**A table of volume per atom, elastic constant C11 and elastic constant C44 for crystals of space group P-4m2**

Here we have calculated the volume per atom, elastic constant C11 and elastic constant C44 for 12 crystals of space group P-4m2, using MACE-MPA-0 as the method and MACE as the program, and collected the results in a table.

| crystal | volume per atom (Å³) | C11 (GPa) | C44 (GPa) |
|---|---|---|---|
| TaIr2Mo5 | 15.600 | 437.68 | 61.6 |
| Mn3Ga2Fe3C2 | 11.192 | 310.51 | 73.2 |
| NbSiC2 | 12.179 | 219.07 | 36.8 |
| InB3P4 | 14.394 | 188.03 | 33.4 |
| Mn2CoCuSb2 | 17.731 | 157.24 | 47.3 |
| ZnBeS2 | 17.204 | 145.84 | 59.0 |
| HoGa3Cd2Co | 19.477 | 120.53 | 43.2 |
| RbTaCuN2 | 18.009 | 115.79 | 6.3 |
| AlInAs2 | 26.328 | 108.64 | 38.9 |
| MgZnS2 | 21.660 | 107.10 | 33.1 |
| Ga2SbP | 24.959 | 103.51 | 46.3 |
| Cu2SeO | 15.364 | 100.53 | 3.4 |

- If we sort the table by volume per atom, AlInAs2 comes out on top with 26.328 Å³, and Mn3Ga2Fe3C2 sits at the bottom with 11.192 Å³.
- In most cases, the crystal with the higher elastic constant C11 of a pair is also the one whose volume per atom is smaller, so one property tends to fall as the other rises.
- Not every pair follows the trend, however. HoGa3Cd2Co has a higher elastic constant C11 than Cu2SeO, with 120.53 GPa compared with 100.53 GPa, but its volume per atom of 19.477 Å³ is larger than the 15.364 Å³ of Cu2SeO.

Calculations like these cannot tell us whether every one of these crystals can actually be made, and some of them exist only on paper.